### Results of a calculation of electron affinity, ionisation energy and band gap for films with (100) faces

For this numerical experiment the electron affinity, ionisation energy and band gap of 15 films with (100) faces were calculated with PBEsol, using Quantum ESPRESSO, and the results are collected in the following table.

<table>
<tr><th>crystal</th><th>crystal structure</th><th>film</th><th>electron affinity (eV)</th><th>ionisation energy (eV)</th><th>band gap (eV)</th></tr>
<tr><td>HfO2(100)</td><td>–</td><td>7 Å, O at the surface</td><td>2.033</td><td>5.78</td><td>3.7</td></tr>
<tr><td>Li2VAlO4(100)</td><td>Pmmn</td><td>6.1 Å</td><td>2.433</td><td>2.65</td><td>0.2</td></tr>
<tr><td>SiSn(100)</td><td>Ama2</td><td>4.2 Å, H-capped</td><td>3.167</td><td>5.01</td><td>1.8</td></tr>
<tr><td>MgSiO3(100)</td><td>C2/m</td><td>5.2 Å</td><td>3.416</td><td>6.38</td><td>3.0</td></tr>
<tr><td>SiGe(100)</td><td>C2/m</td><td>12.8 Å, H-capped</td><td>3.711</td><td>4.50</td><td>0.8</td></tr>
<tr><td>Zn5TeSeS3(100)</td><td>Imm2</td><td>5.9 Å</td><td>3.761</td><td>5.11</td><td>1.4</td></tr>
<tr><td>AlInAs2(100)</td><td>Pmn2_1</td><td>4.2 Å</td><td>3.782</td><td>5.41</td><td>1.6</td></tr>
<tr><td>ZnCd4Se2S3(100)</td><td>Imm2</td><td>4.1 Å</td><td>3.799</td><td>5.92</td><td>2.1</td></tr>
<tr><td>Zn5Te4Se(100)</td><td>I-4</td><td>18.9 Å</td><td>4.100</td><td>5.26</td><td>1.2</td></tr>
<tr><td>ZrTiO4(100)</td><td>Pmma</td><td>3.9 Å</td><td>4.248</td><td>7.13</td><td>2.9</td></tr>
<tr><td>BaHfTe3(100)</td><td>Pnma</td><td>4.0 Å</td><td>4.335</td><td>4.64</td><td>0.3</td></tr>
<tr><td>Zr3Se2O4(100)</td><td>–</td><td>8 Å, Se at the surface</td><td>4.605</td><td>6.43</td><td>1.8</td></tr>
<tr><td>Ga3InO6(100)</td><td>–</td><td>12 Å, In at the surface</td><td>4.612</td><td>6.75</td><td>2.1</td></tr>
<tr><td>TiO2(100)</td><td>C2/m</td><td>11.7 Å</td><td>4.728</td><td>7.54</td><td>2.8</td></tr>
<tr><td>AlInAg2Se4(100)</td><td>I-4</td><td>9.0 Å</td><td>5.091</td><td>5.73</td><td>0.6</td></tr>
</table>

Crystals with a higher ionisation energy tend to have a larger band gap as well, although the trend is not strict. An exception to the trend appears when Ga3InO6(100) is compared with HfO2(100). The ionisation energy of Ga3InO6(100), 6.75 eV, is higher than that of HfO2(100), 5.78 eV, and still its band gap is smaller, 2.1 eV against 3.7 eV. At the upper end of the ionisation energy values stands TiO2(100) with 7.54 eV, and at the lower end stands Li2VAlO4(100) with 2.65 eV.